We calculate the formation energy, mean nearest-neighbour distance and minimum direct gap of 11 crystals that contain arsenic with PBEsol, using the unnamed plane-wave code, and collect the results in the table below. The mean atomic mass needs no calculation, since the formula fixes it.

```
crystal,structure,formation energy (eV/atom),mean nearest-neighbour distance (Å),mean atomic mass (u),minimum direct gap (eV)
CaLa3As3S,P-6m2,-1.3136,2.883,89.2,0.8
MgZnAsF,P3m1,-1.0792,2.150,45.9,1.1
Ba2CdAs2,Cmc2_1,-0.9689,2.929,107.4,0.5
FeAsS,P2_1/c,-0.6118,2.222,54.3,0.9
Al5As4P,Cm,-0.4632,2.423,46.6,1.8
Mg6As3P,R-3m,-0.4475,2.615,40.2,0.7
Al5InAs6,P3m1,-0.3792,2.472,58.3,1.1
AlGa4As4P,Cm,-0.3540,2.414,63.7,0.9
Ga2In4As3P3,Cm,-0.2305,2.468,76.4,0.2
Al5Sb4As,R3m,-0.1616,2.600,69.7,0.4
BeCdSi2As4,I-4,-0.1165,2.342,59.7,1.2
```

At the top of the range for formation energy stands BeCdSi2As4 with -0.1165 eV/atom. At the bottom stands CaLa3As3S with -1.3136 eV/atom. In this table, formation energy and mean nearest-neighbour distance show no clear relation. The 4 crystals that contain aluminium have a mean formation energy of -0.3395 eV/atom, the others one of -0.6811 eV/atom.